**Crystals of space group R-3, refractive index, minimum direct gap, static permittivity and effective hole mass**

This page lists the refractive index, minimum direct gap, static permittivity and effective hole mass of 12 crystals of space group R-3. I calculated all values with r2SCAN in the unnamed code.

```
crystal,long-wavelength refractive index,minimum direct gap (eV),static relative permittivity,hole mass (mₑ)
Al3InO6,1.80,4.70,10,2.0
MgSnO3,1.89,3.74,10,1.8
LiTaO3,1.97,5.03,19,1.7
LiNbO3,2.04,4.43,22,1.8
CaLa2SiO6,2.08,4.78,24,1.5
La2MgSiO6,2.09,4.64,25,1.8
Ca2ScBiO6,2.09,3.04,37,1.4
LiBiO3,2.12,1.95,13,2.8
TeSO6,2.28,2.06,19,2.3
TiZnO3,2.31,3.51,24,1.5
TeSeO6,2.32,1.64,17,2.3
MgHfSe3,2.83,2.12,23,0.4
```

The highest refractive index in the table belongs to MgHfSe3 (2.83), the lowest to Al3InO6 (1.80). As a rule, the higher the refractive index, the smaller the minimum direct gap, although the trend is not strict.

CaLa2SiO6 does not fit the trend. Compared with MgSnO3, its refractive index is higher (2.08 against 1.89), while its minimum direct gap is larger (4.78 eV against 3.74 eV). With almost equal refractive indices, 2.08 for CaLa2SiO6 and 2.09 for Ca2ScBiO6, the two still differ clearly in minimum direct gap: 4.78 eV against 3.04 eV.